Computed work function and density of states near the Fermi level for a set of films with (010) faces that contain phosphorus

Each row gives the work function and density of states near the Fermi level of one of 7 films with (010) faces that contain phosphorus, as calculated with PBEsol in VASP. Relaxation of the structures was done first, with PBE.

| crystal | crystal structure | film | work function (eV) | DOS within 0.2 eV of the Fermi level (states/eV per atom) |
|---|---|---|---|---|
| WP2(010) | Cmc2_1 | 16.8 Å | 5.0 | 0.332 |
| TaNbAsP(010) | Imm2 | 8.5 Å | 4.7 | 0.739 |
| Nb2AsP(010) | Imm2 | 6.9 Å | 4.7 | 0.607 |
| TaNb5P6(010) | Imm2 | 15.1 Å | 4.7 | 0.428 |
| CoWP(010) | Pnma | 3.8 Å | 4.6 | 1.069 |
| Ta2AsP(010) | Imm2 | 5.1 Å | 4.6 | 0.823 |
| ZrHfNiP(010) | P2_1/m | 5.4 Å | 3.6 | 1.178 |

Density of states near the Fermi level ranges from 0.332 states/eV per atom for WP2(010) to 1.178 states/eV per atom for ZrHfNiP(010). Where the work function is larger, the density of states near the Fermi level is mostly lower.